## Computed minimum optical phonon frequency, maximum zone-centre phonon frequency without LO shift and mean nearest-neighbour distance for a set of crystals of space group Cmmm that contain tungsten

Here the minimum optical phonon frequency, maximum zone-centre phonon frequency without LO shift and mean nearest-neighbour distance of 12 crystals of space group Cmmm that contain tungsten are shown. Each value was calculated in LAMMPS, with EAM as the method.

```
crystal,min. optical phonon at Γ (cm⁻¹),"max. phonon at Γ, no LO shift (cm⁻¹)",mean nearest-neighbour distance (Å)
TiW,99,284.6,2.78
TaWMo4,133,269.5,2.74
CoW7,108,237.7,2.71
WMo,150,266.9,2.74
Ti3TaW4,26,272.1,2.74
TaW,101,198.5,2.79
TaW7,45,233.4,2.74
WMo3,100,279.6,2.73
TaW3,78,222.3,2.74
ReW,113,212.5,2.66
AgW,54,195.6,2.76
TaW4Mo3,48,255.7,2.74
```

The highest maximum zone-centre phonon frequency without LO shift in the table is found for TiW (284.6 cm⁻¹), and the lowest maximum zone-centre phonon frequency without LO shift for AgW (195.6 cm⁻¹). No clear relation between mean nearest-neighbour distance and maximum zone-centre phonon frequency without LO shift can be seen in this table. A mean maximum zone-centre phonon frequency without LO shift of 267.9 cm⁻¹ is found for the 4 crystals that contain molybdenum, and one of 232.1 cm⁻¹ for all the others.